Formation energy and mean nearest-neighbour distance of crystals that contain arsenic

Calculated formation energy and mean nearest-neighbour distance for 10 crystals that contain arsenic. Method PBEsol, program GPAW.

| crystal | formation energy (eV/atom) | mean nearest-neighbour distance (Å) |
|---|---|---|
| Ba3As2S8 (P-3m1) | -1.113 | 2.3797 |
| Ru2AsP (Pmn2_1) | -0.439 | 2.4057 |
| NiSiAs (half-Heusler) | -0.183 | 2.4383 |
| TaNb2AsO10 (Pm) | -2.264 | 1.8315 |
| In4SbAs2P (Pm) | -0.150 | 2.6151 |
| Cu2As (P4/nmm) | 0.003 | 2.4538 |
| In4Sb3As (P-43m) | -0.102 | 2.7224 |
| Al4SbAs2P (Pmm2) | -0.357 | 2.4661 |
| Sr2Mg3As2O2 (I4/mmm) | -1.709 | 2.4505 |
| K3Na3Cu6As4 (Cm) | -0.246 | 2.6796 |

The highest formation energy belongs to Cu2As (0.003 eV/atom) and the lowest to TaNb2AsO10 (-2.264 eV/atom). In most rows a higher formation energy goes with a larger mean nearest-neighbour distance. Counterexample: formation energy of Cu2As is higher than that of K3Na3Cu6As4 (0.003 eV/atom, -0.246 eV/atom), yet the mean nearest-neighbour distance of Cu2As is smaller (2.4538 Å, 2.6796 Å).